# Table of crystals of space group Aem2 that contain tellurium with their lattice parameter c and Poisson's ratio

Here are 6 crystals of space group Aem2 that contain tellurium with their lattice parameter c and Poisson's ratio. The values come from PET-OMat-S calculations run in UPET. One caveat: these calculations say nothing about whether every crystal here can be made, and some are purely hypothetical.

\begin{tabular}{lrr}
\hline
crystal & c (Å) & Poisson's ratio \\
\hline
CdAg2SiTe4 & 12.78 & 0.35 \\
GaInAg2Te4 & 12.86 & 0.34 \\
MgCdHg2Te3S & 12.83 & 0.34 \\
MgZnCd2Te4 & 13.01 & 0.32 \\
CdAg2SnTe2Se2 & 12.47 & 0.37 \\
Ag2HgGeTe3Se & 12.60 & 0.35 \\
\hline
\end{tabular}

The largest lattice parameter c here belongs to MgZnCd2Te4, at 13.01 Å. The smallest lattice parameter c belongs to CdAg2SnTe2Se2, at 12.47 Å. The Poisson's ratio and the lattice parameter c tend to move in opposite directions here. Where the Poisson's ratio is higher, the lattice parameter c is usually smaller.